Below are 7 crystals that contain antimony. Their density, volume per atom and formation energy were calculated with PET-MAD-S 1.6. The program was UPET.

\begin{tabular}{lrrr}
\hline
crystal & density (g/cm³) & volume per atom (Å³) & formation energy (eV/atom) \\
\hline
K5BaSrSb3 (I-4m2) & 3.0 & 43.21 & -0.8000 \\
CdSnBiSb (I2\_12\_12\_1) & 6.4 & 36.46 & -0.0264 \\
Rb2SbBr6 (Fm-3m) & 4.1 & 34.40 & -1.3978 \\
AlGaIn2Sb4 (P-4m2) & 5.3 & 32.03 & -0.2276 \\
Na6ZnSb2 (C2/m) & 3.0 & 27.63 & -0.3588 \\
Ga3BSb4 (P3m1) & 5.6 & 26.04 & 0.0278 \\
Ga5Sb2AsP2 (Pm) & 5.0 & 24.01 & -0.3320 \\
\hline
\end{tabular}

- The formation energy ranges from -1.3978 eV/atom for Rb2SbBr6 to 0.0278 eV/atom for Ga3BSb4.
- As a rule, a higher formation energy goes with a higher density in this table.
- The tendency does not hold for Na6ZnSb2 and Rb2SbBr6. The formation energy of Na6ZnSb2 is -0.3588 eV/atom, that of Rb2SbBr6 is -1.3978 eV/atom. The density of Na6ZnSb2 is 3.0 g/cm³, that of Rb2SbBr6 is 4.1 g/cm³, so it is lower for Na6ZnSb2.
- Split the table into two groups. The 3 crystals that contain gallium have a mean formation energy of -0.1773 eV/atom. The rest have a mean of -0.6458 eV/atom.